This table gives calculated density of states near the Fermi level and maximum atomic spin moment for 8 crystals of space group P6_3/mmc. All values come from LDA calculations that we run in the unnamed code.

```
crystal  DOS within 0.2 eV of the Fermi level (states/eV per atom)  max. spin moment of an atom (μB)
Mn3Si                                                          1.5                              0.33
BaVS3                                                          0.7                              0.41
Mn3Ge                                                          1.5                              1.20
Mn3Sn                                                          1.4                              1.37
MnMoN2                                                         0.5                              1.81
MnCoGe                                                         0.8                              2.21
MnNiGe                                                         0.6                              2.31
MnRuGe                                                         0.6                              2.45
```

The density of states near the Fermi level and the maximum atomic spin moment mostly move in opposite directions: a higher density of states near the Fermi level usually comes with a smaller maximum atomic spin moment. Mn3Sn does not follow this trend. Its density of states near the Fermi level is higher than that of BaVS3 (1.4 states/eV per atom against 0.7 states/eV per atom), but its maximum atomic spin moment is larger (1.37 μB against 0.41 μB).